Calculations with r2SCAN, run in the unnamed plane-wave code, provide the birefringence, electronic permittivity and volume per atom of the 6 crystals of two elements listed below.

<table>
<tr><th>crystal</th><th>birefringence, extraordinary less ordinary index</th><th>electronic relative permittivity</th><th>volume per atom (Å³)</th></tr>
<tr><td>Ga2O3 (R-3c)</td><td>-0.029</td><td>4.005</td><td>9.641</td></tr>
<tr><td>SiO2 (I-42d)</td><td>0.003</td><td>2.151</td><td>14.885</td></tr>
<tr><td>SiO2 (P6_522)</td><td>0.005</td><td>1.935</td><td>17.979</td></tr>
<tr><td>TiO2 (P6_222)</td><td>0.032</td><td>3.391</td><td>19.686</td></tr>
<tr><td>MgS (P6_3mc)</td><td>0.005</td><td>3.760</td><td>22.690</td></tr>
<tr><td>AcCl3 (P6_3/m)</td><td>0.065</td><td>3.202</td><td>29.388</td></tr>
</table>

At the upper end of the range of volumes per atom stands AcCl3 with 29.388 Å³, and at the lower end Ga2O3 with 9.641 Å³. A higher birefringence is usually accompanied by a larger volume per atom in this table. An exception is TiO2 compared with MgS. Its birefringence is higher: 0.032 versus 0.005. Its volume per atom is smaller: 19.686 Å³ versus 22.690 Å³.